**Lattice parameter c and Fermi velocity of crystals of the NiAs type**

This table lists the lattice parameter c and Fermi velocity of 8 crystals of the NiAs type, calculated with r2SCAN+rVV10 in VASP. The column of mean atomic mass is computed from composition, not from the calculations.

```
crystal,c (Å),mean atomic mass (u),mean Fermi velocity (×10⁵ m/s)
TaP,6.6789,106.0,3.958
NiTe,5.2708,93.1,5.025
ScTe,6.9204,86.3,3.076
ScSe,6.5920,62.0,3.402
TcN,5.6864,55.5,5.768
BAs,5.4886,42.9,11.863
ScS,6.3687,38.5,4.400
BS,5.4134,21.4,11.134
```

BAs shows the highest Fermi velocity in the set, 11.863 ×10⁵ m/s, while ScTe shows the lowest, 3.076 ×10⁵ m/s. In general, a larger lattice parameter c is accompanied by a lower Fermi velocity, with some exceptions. BAs and NiTe run against the tendency: with a lattice parameter c of 5.4886 Å against 5.2708 Å, BAs has the larger lattice parameter c, whereas its Fermi velocity, 11.863 ×10⁵ m/s against 5.025 ×10⁵ m/s, is higher. Along the series ScS 4.400 ×10⁵ m/s, ScSe 3.402 ×10⁵ m/s, ScTe 3.076 ×10⁵ m/s, in which one element is replaced by the next one down its group, the Fermi velocity decreases at each step. Separating the 3 crystals that contain scandium from the others gives mean values of the Fermi velocity of 3.626 ×10⁵ m/s and 7.550 ×10⁵ m/s, respectively.